## Table: ionisation energy, electron affinity and band gap of films with (110) faces

For 7 films with (110) faces, the table lists ionisation energy, electron affinity and band gap. These are calculated values, obtained with HSE06@PBE in GPAW 26.7.0. The crystal structures themselves come from an earlier relaxation with PBEsol.

```
crystal            crystal structure                    film  ionisation energy (eV)  electron affinity (eV)  band gap (eV)
BeSnP2(110)                    I-42d                   9.5 Å                     5.6                    4.56            1.1
LiZnN(110)              half-Heusler                   8.6 Å                     4.7                    3.09            1.7
GeSe2(110)                     I-42d                   8.1 Å                     6.7                    4.30            2.4
BN(110)                            –   8 Å, B at the surface                     7.5                    3.60            3.9
ZnBeO2(110)                    I-42d                   9.0 Å                     7.8                    3.24            4.6
Na2HF(110)                    P4/mmm                   4.7 Å                     5.5                    0.71            4.7
Li3Al3Cl2F10(110)                  –  9 Å, Cl at the surface                     9.2                    2.46            6.8
```

BeSnP2(110) has the largest electron affinity in the table, at 4.56 eV, and Na2HF(110) the smallest, at 0.71 eV. Broadly, the larger the electron affinity, the smaller the band gap, though the rule is not strict. BN(110) has a larger electron affinity than LiZnN(110) (3.60 eV against 3.09 eV), but its band gap, 3.9 eV, is larger than that of LiZnN(110), 1.7 eV.